This table holds calculated band gap and mean nearest-neighbour distance for 11 crystals that contain magnesium. The method was PBEsol, and the program was VASP 6.6.1. The mean atomic masses are fixed by the formulas and were not calculated. With PBEsol, calculated band gaps usually come out smaller than measured.

```
crystal	band gap (eV)	mean atomic mass (u)	mean nearest-neighbour distance (Å)
Mg2Sc6N (Fm-3m)	0.000	36.93	2.42
Mg2AlIn (P2/m)	0.000	47.60	3.02
Mg3CdSn2O8 (Imm2)	2.023	39.34	2.06
MgCo2O4 (spinel)	0.800	29.45	1.91
Mg2ZnCdHg2Te6 (Pmm2)	0.619	116.10	2.76
MgSeO4 (Cmcm)	2.957	27.88	1.72
Mg3Cu2Ag3 (C222)	0.000	65.45	2.73
Cs3Mg3BrCl8 (Cm)	4.632	55.68	2.72
MgCd6Hg5Te6S6 (P31m)	0.000	110.82	2.62
MgSc2Al2CdO8 (Pm)	2.897	29.18	1.94
Mg3Cd3Sb4 (P-42m)	0.000	89.72	2.87
```

- Of all entries, Mg2AlIn has the largest mean nearest-neighbour distance (3.02 Å) and MgSeO4 the smallest (1.72 Å).
- Broadly, mean atomic mass rises with mean nearest-neighbour distance.
- The tendency fails for Mg2AlIn and MgCd6Hg5Te6S6: mean nearest-neighbour distance 3.02 Å against 2.62 Å, mean atomic mass 47.60 u against 110.82 u. The crystal with the larger mean nearest-neighbour distance, Mg2AlIn, has the lower mean atomic mass.
- For Mg2ZnCdHg2Te6 and Mg3Cu2Ag3 the mean nearest-neighbour distances are nearly equal, 2.76 Å and 2.73 Å, while the mean atomic masses differ clearly, 116.10 u and 65.45 u.